We begin with a table of 12 crystals that contain caesium. It shows the elastic constant C12, effective electron mass and elastic constant C44 of each crystal, calculated in GPAW with PBEsol.

```
crystal                    C12 (GPa)  electron mass (mₑ)  C44 (GPa)
CsGeBr3 (R3m)                      9               0.095         12
Cs5Sr2Sb3 (I4/mmm)                11               0.206          8
CsInSe2 (I4/mcm)                  10               0.224          9
CsNa2Sb (Heusler)                  9               0.272          7
CsSrI3 (cubic perovskite)          4               0.326          3
CsLiS (P6_3/mmc)                  15               0.331         16
CsI (rock salt)                    3               0.337          2
CsMgF3 (cubic perovskite)         51               0.428         51
Cs2SnCl6 (Fm-3m)                   8               0.544          8
Cs2NaSbCl6 (Fm-3m)                10               0.548          8
Cs3AgO (P6_3/mmc)                  5               0.600          1
Cs2NaYCl6 (Fm-3m)                 10               1.327          9
```

We find no clear connection between elastic constant C44 and effective electron mass among these crystals. The 3 crystals that contain chlorine have a mean effective electron mass of 0.806 mₑ, while the others have a mean of 0.313 mₑ. Among these crystals, the effective electron mass is largest for Cs2NaYCl6 and smallest for CsGeBr3, with values of 1.327 mₑ and 0.095 mₑ respectively.